Below you find the distance to the site's neighbours, density of states near the Fermi level and change in volume per atom for 17 antimony-doped crystals. The numbers are calculated values. We used r2SCAN+SOC in the unnamed code.

| crystal | crystal structure | defect | mean distance to neighbours (Å) | DOS within 0.4 eV of the Fermi level (states/eV per atom) | change in volume (%) |
|---|---|---|---|---|---|
| WSi2 | I4/mmm | Sb-doped, cell of 48 atoms | 2.761 | 0.239 | 2.4 |
| Ag | P6_3/mmc | Sb-doped, cell of 36 atoms | 2.961 | 0.274 | 1.1 |
| HfN | rock salt | Sb-doped, cell of 54 atoms | 2.320 | 0.281 | 1.1 |
| CaAu2Ge2 | I4/mmm | Sb-doped, cell of 25 atoms | 2.829 | 0.285 | 2.5 |
| CuSn | NiAs type | Sb-doped, cell of 32 atoms | 2.690 | 0.312 | 0.2 |
| Al | fcc | Sb-doped, cell of 36 atoms | 2.930 | 0.364 | 2.1 |
| AgPtBi2 | P-3m1 | Sb-doped, cell of 36 atoms | 2.836 | 0.379 | -0.5 |
| YSi2 | I4_1/amd | Sb-doped, cell of 54 atoms | 2.657 | 0.387 | 1.9 |
| TiTa2Si2 | P4/mbm | Sb-doped, cell of 30 atoms | 2.719 | 0.402 | 2.3 |
| Pd5SnP | P4/mmm | Sb-doped, cell of 28 atoms | 2.856 | 0.417 | 0.3 |
| Nb5Si3 | P6_3/mcm | Sb-doped, cell of 32 atoms | 2.890 | 0.567 | 1.7 |
| NbS | NiAs type | Sb-doped, cell of 48 atoms | 2.660 | 0.606 | 1.9 |
| Ti6SiGe2 | P-62m | Sb-doped, cell of 54 atoms | 2.689 | 0.633 | 1.2 |
| FeSi | CsCl type | Sb-doped, cell of 32 atoms | 2.449 | 0.652 | 3.2 |
| Cr3Si | Pm-3n | Sb-doped, cell of 32 atoms | 2.695 | 0.702 | 3.0 |
| Nb3Si | Pm-3n | Sb-doped, cell of 32 atoms | 2.938 | 0.987 | 1.5 |
| V3Ge | Pm-3n | Sb-doped, cell of 32 atoms | 2.726 | 1.137 | 1.4 |

There is no clear link between the density of states near the Fermi level and the change in volume per atom here.